### Calculated volume per atom and formation energy for crystals that contain antimony

We calculated the volume per atom and formation energy of 14 crystals that contain antimony with PBEsol, using SIESTA, and the results are collected in the table. The mean atomic mass in the table is taken from the formula rather than from the calculations.

```
crystal	mean atomic mass (u)	volume per atom (Å³)	formation energy (eV/atom)
BaSb2 (Cmmm)	126.95	35.70	-0.7026
PdSb (NiAs type)	114.09	20.49	-0.3853
Zr4GeSb7 (Pm)	107.49	23.13	-0.6317
AlGaIn4Sb6 (Cm)	107.21	32.98	-0.0829
Ga4BiSb3 (Cm)	106.64	29.88	-0.0674
AlIn3Sb3N (R3m)	93.84	27.54	0.0051
GaSb3As4 (R3m)	91.84	30.44	0.1130
AlInSbAs (Ima2)	84.62	28.78	-0.1812
ScSbSe3 (R3m)	80.73	24.95	-0.5184
Ga2SbAs2P (Imm2)	73.67	25.77	0.0147
LiCu4Sb2P (P4/mmm)	66.95	19.70	0.0851
LaRu2SbO6 (R3)	55.88	11.91	-1.6616
Sb6C5O5 (Cm)	54.41	14.53	0.3124
Sr5Sb3O12 (P-1)	49.77	14.56	-2.3189
```

The volume per atom spans from 11.91 Å³ for LaRu2SbO6 up to 35.70 Å³ for BaSb2. As a rule, though not a strict one, the crystals with a higher mean atomic mass are also those with a larger volume per atom. PdSb does not fit this tendency: its mean atomic mass is higher than that of GaSb3As4 (114.09 u against 91.84 u), yet its volume per atom is smaller (20.49 Å³ against 30.44 Å³). By mean atomic mass alone, Zr4GeSb7 (107.49 u) and AlGaIn4Sb6 (107.21 u) are hard to tell apart. Their volumes per atom, 23.13 Å³ and 32.98 Å³, are clearly different.